### Table of band gap and electron affinity for films that contain nitrogen

We calculated the band gap and electron affinity of 14 films that contain nitrogen with PBE, using GPAW, and collected the results in the table below. The geometries come from an earlier relaxation with PBEsol.

```
crystal	crystal structure	film	band gap (eV)	electron affinity (eV)
BN(10-10)	wurtzite	6.6 Å	4.47	1.27
CaMgC2N4(010)	C2/m	3.4 Å	3.96	1.72
Si2CN4(100)	Aea2	11.0 Å	3.68	2.70
AlN(001)	rock salt	22.2 Å	3.30	1.35
Mg2HgSi3N6(110)	–	10 Å, Hg at the surface	2.15	3.41
Si15Sb2N18(0001)	–	7 Å, Sb at the surface	1.53	3.47
GaInSbN(11-20)	P3m1	3.9 Å	1.51	3.24
Ga2In2AsP2N(11-20)	–	8 Å, N at the surface	1.00	4.19
Li4NF(001)	I4_1/a	7.4 Å	0.90	1.54
GaInN2(11-20)	–	8 Å, In at the surface	0.80	4.60
Al3In2B5N10(11-20)	–	7 Å, In at the surface	0.69	3.37
Ga4InN5(10-10)	–	14 Å, In at the surface	0.60	4.16
AlGa2P2N(100)	Imm2	7.2 Å	0.51	4.57
B3PN2(11-20)	P3m1	6.9 Å	0.25	4.44
```

- For the electron affinity, the range runs from 1.27 eV for BN(10-10) up to 4.60 eV for GaInN2(11-20).
- The electron affinity and the band gap mostly move in opposite directions here. A crystal with a larger electron affinity usually has a smaller band gap.
- One exception is Mg2HgSi3N6(110) compared with Li4NF(001): Mg2HgSi3N6(110) has the larger electron affinity of the two (3.41 eV against 1.54 eV), yet its band gap is larger (2.15 eV against 0.90 eV).
- If we take only the 3 crystals that contain phosphorus, the mean electron affinity is 4.40 eV. For the rest it is 2.80 eV.